# Computed values of mean nearest-neighbour distance, ionisation energy and band gap for films that contain oxygen

Listed here are 7 films that contain oxygen together with their mean nearest-neighbour distance, ionisation energy and band gap, each calculated with PBEsol in VASP 6.6.1.

```
crystal	crystal structure	film	mean nearest-neighbour distance (Å)	ionisation energy (eV)	band gap (eV)
ZrO2(001)	–	8 Å, O at the surface	1.997	7.152	3.92
LiNbO3(11-20)	R-3	7.8 Å	1.890	7.026	3.72
AlGaO3(100)	C2/m	11.7 Å	1.844	6.833	3.12
HfZn2SnO6(010)	P2_1/c	10.7 Å	1.976	6.360	1.79
LaTaO4(010)	Cmc2_1	22.0 Å	2.021	6.314	3.27
Mg2Si2SeO5(100)	–	12 Å, Se at the surface	1.765	3.960	0.68
HfO2(010)	–	8 Å, Hf at the surface	2.001	3.724	1.96
```

There is a general tendency for the ionisation energy to be higher in crystals whose band gap is larger. LaTaO4(010) and AlGaO3(100) run against this tendency. LaTaO4(010) has the larger band gap of the two (3.27 eV against 3.12 eV), yet its ionisation energy is lower (6.314 eV against 6.833 eV).